The table lists elastic constant C33, formation energy and elastic constant C11 for 17 crystals that contain germanium, all calculated with PET-OMat-S in UPET.

```
crystal              C33 (GPa)  formation energy (eV/atom)  C11 (GPa)
TaMoSi3Ge (P4mm)        393.54                     -0.3483      290.2
Ru3Ge2 (P-6m2)          320.23                      0.0918      227.7
Ru6SiGe (R-3m)          319.36                      0.0752      370.4
ZnGeN2 (P3m1)           309.06                     -0.0654      255.0
NiPd2IrGe2 (P4/nmm)     252.74                     -0.3286      188.6
V2GeSn (P3m1)           240.46                      0.3325       70.2
ScTaPd2Ge2 (R3m)        211.68                     -0.5542      201.4
Si5Ge5C2 (P3m1)         210.86                      0.3866      126.4
CrFeIr4Ge2 (R-3m)       191.50                     -0.0177      245.1
VGaGeC (R3m)            176.54                      0.4524      116.8
Zr2Si4Ge5C (P3m1)       172.45                      0.2672       73.5
PtW2Ge5 (P4/mmm)        153.45                      0.4519       83.8
NbGe2B (R3m)            138.42                      0.1939      180.8
Si2Ge2Sn (R3m)          127.77                      0.0979      117.5
LaMnCrGe2 (I-4m2)       124.43                     -0.4068      130.3
Al8Ge5B (R-3m)          105.90                      0.1953       83.3
Si2GeSn2Pb (P3m1)        92.84                      0.2106       87.4
```

- At the top of the range sits VGaGeC, with a formation energy of 0.4524 eV/atom. ScTaPd2Ge2 is at the bottom with -0.5542 eV/atom.
- As a rule, though with exceptions, the formation energy is lower in crystals whose elastic constant C11 is higher.
- An exception is Ru6SiGe against ScTaPd2Ge2. Its elastic constant C11 is higher (370.4 GPa against 201.4 GPa), yet its formation energy is higher (0.0752 eV/atom against -0.5542 eV/atom).
- The 3 crystals that contain carbon have a mean formation energy of 0.3687 eV/atom, against -0.0051 eV/atom for the rest.

Some of these crystals exist only on paper, and the calculations here do not show which of them can be made.